Table of sheets that contain selenium with band gap and effective hole mass

I computed band gap and effective hole mass for 7 sheets that contain selenium with rev-vdW-DF2, using VASP. The results are in the table. I relaxed all crystal structures with PBE+D3(BJ) before these calculations.

```
crystal,form,band gap (eV),hole mass (mₑ)
ZrSeS,3 layers,0.44,0.211
Sn4Se5S3,2 layers,0.69,0.313
W2SeS3,single layer,1.82,0.444
HfSe2,4 layers,0.32,0.177
InSe,2 layers,0.95,1.831
WMoTeSe3,single layer,1.34,0.603
MoSeS,single layer,1.68,0.627
```

Where the band gap is larger, the effective hole mass is mostly larger as well. Compare W2SeS3 and InSe. The band gap of W2SeS3 is larger (1.82 eV against 0.95 eV), but its effective hole mass, 0.444 mₑ, is smaller than that of InSe, 1.831 mₑ. W2SeS3 has the largest band gap in the table, 1.82 eV. HfSe2 has the smallest, 0.32 eV.